**Calculated band gap and mean nearest-neighbour distance for crystals that contain sulfur**

Calculations with PBE in Quantum ESPRESSO were carried out for 8 crystals that contain sulfur, and the resulting band gap and mean nearest-neighbour distance are collected in the table.

| crystal | structure | band gap (eV) | mean nearest-neighbour distance (Å) |
|---|---|---|---|
| CaS | zinc blende | 3.7 | 2.73 |
| CaHfS3 | R32 | 1.8 | 2.60 |
| CaZrS3 | R32 | 1.5 | 2.62 |
| Cd3Se2S | Imm2 | 0.6 | 2.61 |
| ZrTi3S6O2 | Amm2 | 0.2 | 2.18 |
| Ni2SeS | P-6m2 | 0.0 | 2.43 |
| CdHg3S4 | P3m1 | 0.0 | 2.58 |
| TiSO | Cmmm | 0.0 | 2.11 |

- Similar mean nearest-neighbour distance does not mean similar band gap here: CaHfS3 and CdHg3S4 are at 2.60 Å and 2.58 Å in mean nearest-neighbour distance, but at 1.8 eV and 0.0 eV in band gap.
- Mean nearest-neighbour distance and band gap follow each other loosely: the crystals with a larger mean nearest-neighbour distance are mostly those with a larger band gap.
- A counterexample is given by CdHg3S4 and ZrTi3S6O2. Although CdHg3S4 has the larger mean nearest-neighbour distance (2.58 Å against 2.18 Å), a smaller band gap is obtained for it (0.0 eV against 0.2 eV).